Each row is one of 11 crystals of space group I4/m. The columns give the minimum optical phonon frequency, volume per atom and maximum zone-centre phonon frequency without LO shift. These were calculated in MACE with MACE-MPA-0.

| crystal | min. optical phonon at Γ (cm⁻¹) | volume per atom (Å³) | max. phonon at Γ, no LO shift (cm⁻¹) |
|---|---|---|---|
| Ga2Te5 | 54 | 32.83 | 205.18 |
| TiAu4 | 58 | 17.42 | 177.33 |
| Ca2NbBiO6 | −190 | 14.64 | 752.95 |
| La2InRuO6 | −166 | 13.43 | 629.78 |
| La2GaRuO6 | −122 | 12.40 | 622.38 |
| Ca2NiWO6 | −141 | 12.10 | 832.10 |
| La2AlRuO6 | −96 | 11.94 | 630.83 |
| Lu2ScTiO6 | −233 | 11.73 | 748.81 |
| Ca2TiRuO6 | −111 | 11.70 | 760.29 |
| Y2ScAlO6 | −208 | 11.51 | 753.05 |
| Sc2ZnGeO6 | −319 | 10.74 | 856.58 |

The largest value of the minimum optical phonon frequency is 58 cm⁻¹, for TiAu4. The smallest is −319 cm⁻¹, for Sc2ZnGeO6. Crystals with a higher maximum zone-centre phonon frequency without LO shift mostly have a lower minimum optical phonon frequency. Compare Ca2NiWO6 and Lu2ScTiO6. Ca2NiWO6 has a higher maximum zone-centre phonon frequency without LO shift, 832.10 cm⁻¹ against 748.81 cm⁻¹. Yet its minimum optical phonon frequency is higher, −141 cm⁻¹ against −233 cm⁻¹. The 3 crystals that contain scandium have a mean minimum optical phonon frequency of −253 cm⁻¹. The others have a mean of −89 cm⁻¹.

The phonon table uses negative values for imaginary frequencies. Such a frequency shows that the structure would not stay in this form.